# Results for films that contain indium: surface energy, electron affinity, band gap and ionisation energy

Below are the surface energy, electron affinity, band gap and ionisation energy of 18 films that contain indium. All values were calculated at the r2SCAN level with the unnamed code.

```
crystal             crystal structure    film  surface energy (J/m²)  electron affinity (eV)  band gap (eV)  ionisation energy (eV)
In2O3(010)                       Pbcn   5.5 Å                   1.50                   5.405            1.1                     6.5
InAgS2(010)                    Pna2_1  12.3 Å                   0.42                   4.603            1.5                     6.1
Al2In2P3N(11-20)                 P3m1   7.7 Å                   0.72                   4.152            1.5                     5.6
In3AsP2(11-20)                   P3m1   4.2 Å                   0.54                   3.487            2.0                     5.5
Al2GaIn2As5(11-20)                R3m   6.2 Å                   0.71                   4.667            0.7                     5.4
GaIn5N6(10-10)                   P31m  15.6 Å                   1.56                   4.801            0.5                     5.3
Ga2InAsP2(010)                   Imm2   6.0 Å                   0.88                   5.038            0.2                     5.3
AlIn4Sb3As2(11-20)                R3m   4.5 Å                   0.41                   3.613            1.6                     5.2
AlGaIn4As6(010)                    Cm  18.9 Å                   0.61                   4.171            0.9                     5.1
In2BAs3(100)                     Imm2   5.9 Å                   0.54                   4.445            0.6                     5.0
In2SbAs(110)                    I-42d   8.9 Å                   0.49                   3.873            1.1                     5.0
In2MoO6(001)                 P4_2/mnm  19.3 Å                   1.37                   3.350            1.5                     4.9
GaInBiAs(11-20)                   R3m  13.2 Å                   0.46                   4.072            0.5                     4.6
Sc2AlInN4(11-20)                 R-3m   6.3 Å                   2.24                   3.266            1.0                     4.3
Sc4InN5(110)                   I4/mmm   4.5 Å                   1.23                   2.363            1.5                     3.8
Y2ScInN4(100)                   I-4m2   9.6 Å                   1.03                   2.117            1.6                     3.7
YScInN3(11-20)                   P3m1   5.0 Å                   2.43                   2.925            0.7                     3.6
YSc3InN5(110)                    I4mm   4.6 Å                   1.10                   2.134            1.2                     3.4
```

At the upper end of the ionisation energy values is In2O3(010) with 6.5 eV. At the lower end is YSc3InN5(110) with 3.4 eV. Crystals with a higher ionisation energy tend to have a larger electron affinity as well, although the trend is not strict.

One departure from the trend: In3AsP2(11-20) has a higher ionisation energy than In2BAs3(100) (5.5 eV versus 5.0 eV), while its electron affinity is smaller (3.487 eV versus 4.445 eV). Of the crystals listed, 3 contain yttrium. Their mean ionisation energy is 3.6 eV, while the others have a mean of 5.2 eV.